# Crystals of space group P4/mmm: formation energy, density of states near the Fermi level and volume per atom

The table lists the formation energy, density of states near the Fermi level and volume per atom of 13 crystals of space group P4/mmm, calculated with PBEsol in VASP.

\begin{tabular}{lrrr}
\hline
crystal & formation energy (eV/atom) & DOS within 0.2 eV of the Fermi level (states/eV per atom) & volume per atom (Å³) \\
\hline
TlAuAs2 & 0.18 & 0.389 & 22.16 \\
Mg2CdSnSe4 & -0.81 & 0.111 & 22.61 \\
HfMoCN & -0.75 & 0.594 & 10.91 \\
HfTaNb2N4 & -1.37 & 0.430 & 10.70 \\
Cu7Ir & 0.06 & 0.459 & 11.76 \\
Li2HfVO4 & -2.56 & 0.261 & 9.14 \\
VZn6Mo & -0.06 & 0.311 & 13.57 \\
Cr2FeRuN & -0.20 & 1.191 & 10.40 \\
HfVSiC & 0.15 & 0.655 & 13.85 \\
TiGaCo2 & -0.48 & 0.731 & 11.92 \\
Al5CoW2 & -0.10 & 0.427 & 14.27 \\
La6AlSn & -0.36 & 1.360 & 29.76 \\
La2Y2O & -1.16 & 1.160 & 24.62 \\
\hline
\end{tabular}

For La6AlSn the volume per atom is 29.76 Å³, the largest volume per atom listed. For Li2HfVO4 it is 9.14 Å³, the smallest volume per atom listed. Sorting by the formation energy gives no recognizable order in the volume per atom. The mean volume per atom is 11.15 Å³ among the 4 crystals that contain hafnium and 17.90 Å³ among the others.